We calculated the mean nearest-neighbour distance, density and formation energy of 11 crystals of space group P-4m2 that contain molybdenum with PBEsol. The calculations were run in GPAW 26.7.0. The results are in the table. Unlike the other columns, the mean atomic mass is not calculated. It is taken from the formula.

```
crystal    mean nearest-neighbour distance (Å)  mean atomic mass (u)  density (g/cm³)  formation energy (eV/atom)
Hf2TiVMo8                               2.7562                101.95            10.06                       0.010
HfMoS4                                  2.5116                 67.11             6.12                      −0.783
TiV3Mo8                                 2.7017                 80.69             8.43                       0.270
MoSiC2                                  1.9370                 37.01             5.28                       0.427
NbPt2Mo5                                2.5615                120.35            12.91                      −0.177
VAl2Mo5                                 2.5099                 73.08             8.27                      −0.251
Al2RuMo5                                2.5115                 79.35             8.96                      −0.219
TiCo8Mo3                                2.4334                 67.27             9.53                      −0.076
Nb5Pt2Mo                                2.6139                118.83            11.92                      −0.371
Hf3TiMo8                                2.7761                112.58            10.83                      −0.121
W7Mo                                    2.5865                172.85            18.06                       0.089
```

There is a trend in the table. Crystals with a higher mean atomic mass tend to have a higher density. TiV3Mo8 does not fit the trend when compared with TiCo8Mo3. It has the higher mean atomic mass of the two (80.69 u and 67.27 u). However, its density is lower (8.43 g/cm³ and 9.53 g/cm³). Density is mass per volume. TiV3Mo8 has heavier atoms, but its volume per atom is 15.89 Å³, while that of TiCo8Mo3 is 11.73 Å³. This is why TiV3Mo8 is less dense.